### On the density, mean nearest-neighbour distance and minimum direct gap of crystals that contain zinc

For 9 crystals that contain zinc, the density, mean nearest-neighbour distance and minimum direct gap were calculated with PBEsol using VASP, and the results are given in the following table. The mean atomic mass did not come from the calculations. It was obtained directly from the formula of each crystal.

| crystal | structure | mean atomic mass (u) | density (g/cm³) | mean nearest-neighbour distance (Å) | minimum direct gap (eV) |
|---|---|---|---|---|---|
| ZnCd3HgSe5 | Cm | 99.81 | 6.114 | 2.562 | 0.2 |
| Zn2Cd2Te2SeS | P3m1 | 90.23 | 5.509 | 2.495 | 0.6 |
| ZnPbO2 | P4/nmm | 76.14 | 7.154 | 2.164 | 1.1 |
| Sr2ZnP2 | I4/mmm | 60.51 | 3.502 | 2.513 | 0.9 |
| ZnGa6SiN8 | Pm | 38.99 | 5.829 | 1.884 | 1.6 |
| Sc2ZnGeO6 | P-6m2 | 32.39 | 4.771 | 1.925 | 0.3 |
| V2ZnO6 | C2/m | 29.25 | 4.476 | 1.746 | 2.2 |
| ZnHF | half-Heusler | 28.46 | 4.859 | 2.116 | 1.9 |
| ZnCdSi4O10 | Amm2 | 28.13 | 4.637 | 1.746 | 3.4 |

On the whole, where the mean atomic mass was higher, the minimum direct gap was smaller. Compared with Sc2ZnGeO6, ZnPbO2 had a higher mean atomic mass, 76.14 u against 32.39 u, and yet a larger minimum direct gap, 1.1 eV against 0.3 eV, contrary to the tendency. The minimum direct gap of ZnHF was 1.9 eV and that of ZnCdSi4O10 was 3.4 eV, a clear difference, while their mean atomic mass was nearly equal at 28.46 u and 28.13 u. Of the crystals in the table, ZnCdSi4O10 had the largest minimum direct gap, at 3.4 eV, and ZnCd3HgSe5 the smallest, at 0.2 eV.